Using the unnamed code and PBEsol, we calculated the lattice parameter c, lattice parameter b and transverse speed of sound for 7 crystals of space group P2_1, and the table shows the results.

```
crystal   c (Å)  b (Å)  transverse speed of sound (km/s)
HfTiSe4    6.48   6.46                             2.055
SiC        4.75   5.81                             5.257
ZnH4SeN2   7.21   6.39                             2.019
SiGe       5.79   6.82                             3.493
YNbO4      5.34   5.18                             3.696
ZnH4SN2    7.07   6.12                             2.516
SiGeN2O    5.39   4.99                             4.469
```

Crystals with a larger lattice parameter c tend to have a lower transverse speed of sound, though not in every case. Not every crystal fits. ZnH4SN2 has a lattice parameter c of 7.07 Å and HfTiSe4 one of 6.48 Å, so the lattice parameter c of ZnH4SN2 is larger. Yet the transverse speed of sound of ZnH4SN2 is higher: 2.516 km/s against 2.055 km/s. SiC has the highest transverse speed of sound in the table, at 5.257 km/s, and ZnH4SeN2 the lowest, at 2.019 km/s. The 3 crystals that contain silicon have a mean transverse speed of sound of 4.406 km/s, compared with 2.572 km/s for the rest.

Not all of these crystals are necessarily real. Calculations of this kind do not show which ones can be made, and a few exist only on paper.